**Computed band gaps of crystals that contain arsenic**

The table below lists the band gaps of 16 crystals that contain arsenic, calculated with PBEsol+D3 in PySCF. The crystal structures were relaxed beforehand with PBEsol, a different method from the one used for these calculations. The mean atomic mass follows from the formula of each crystal, so it is not a calculated result.

| crystal | structure | band gap (eV) | mean atomic mass (u) |
|---|---|---|---|
| In4SbAs3 | Pmm2 | 0.00 | 101 |
| In2AsP | R3m | 0.00 | 84 |
| In2AsP | P3m1 | 0.00 | 84 |
| AlBBiAs | R3m | 0.43 | 80 |
| In4AsP3 | Amm2 | 0.23 | 78 |
| Ga4SbAs3 | Pmm2 | 0.00 | 78 |
| Al8Sb7As | Fmm2 | 1.02 | 71 |
| GaAlAs2 | Pmn2_1 | 1.10 | 62 |
| Al3SbAs2 | I-4m2 | 1.14 | 59 |
| Al4SbAs3 | Pmm2 | 0.72 | 57 |
| Al2Ga2As3P | Pm | 1.23 | 56 |
| Al6Sb2As3P | C2 | 1.02 | 55 |
| Al3SbAsP | C222_1 | 0.99 | 51 |
| Al6Sb2AsP3 | C2 | 0.87 | 48 |
| Al3As2P | Cmc2_1 | 1.73 | 44 |
| Al6AsP5 | P3m1 | 1.15 | 33 |

In most cases, the crystals whose mean atomic mass is higher are those whose band gap is smaller. One exception is Al3SbAs2, whose mean atomic mass of 59 u is higher than the 48 u of Al6Sb2AsP3, whilst its band gap, 1.14 eV, is larger than 0.87 eV. If you split the table into the 11 crystals that contain aluminium and the rest, the mean band gap is 1.04 eV for the first group and 0.05 eV for the second. Band gaps calculated with PBEsol+D3 are usually smaller than measured ones. The calculations say nothing about whether each of these crystals can be made. Some of them have so far existed only on paper.